**The mean nearest-neighbour distance, formation energy and band gap of crystals that contain scandium**

Calculations with LDA in SIESTA gave the mean nearest-neighbour distance, formation energy and band gap of 11 crystals that contain scandium, which are collected in the table below.

| crystal | structure | mean nearest-neighbour distance (Å) | formation energy (eV/atom) | band gap (eV) |
|---|---|---|---|---|
| Sc5InN6 | C2/m | 2.1968 | −2.17 | 0.2 |
| Sc2Bi2Te3 | R-3m | 2.9501 | −0.27 | 0.0 |
| Ca2ScTaO6 | Fm-3m | 2.1210 | −3.60 | 3.1 |
| Sc2TaNbO8 | P1 | 1.9822 | −3.63 | 2.7 |
| ScSbTeSe2 | P2/m | 2.7349 | −0.87 | 0.2 |
| Sc3AlC | Pm-3m | 2.3994 | −0.66 | 0.0 |
| YSc3In2P6 | C2/m | 2.6522 | −0.98 | 0.0 |
| ScTaO4 | P2/c | 1.9385 | −3.66 | 4.1 |
| ScAu2 | I4/mmm | 2.8147 | −0.86 | 0.0 |
| YSc2N3 | C2/m | 2.2486 | −2.45 | 0.0 |
| ScNbAs2 | P-6m2 | 2.6117 | −1.01 | 0.0 |

On the whole, where the formation energy was higher, the mean nearest-neighbour distance was larger too. This tendency did not hold for Sc3AlC and ScSbTeSe2. Although Sc3AlC had the higher formation energy (−0.66 eV/atom against −0.87 eV/atom), its mean nearest-neighbour distance of 2.3994 Å was smaller than the 2.7349 Å of ScSbTeSe2.

Averaged over the 3 crystals that contain tantalum, the formation energy was −3.63 eV/atom, and over the remaining ones −1.16 eV/atom. No crystal in the table exceeded Sc2Bi2Te3 in formation energy (−0.27 eV/atom), and none fell below ScTaO4 (−3.66 eV/atom).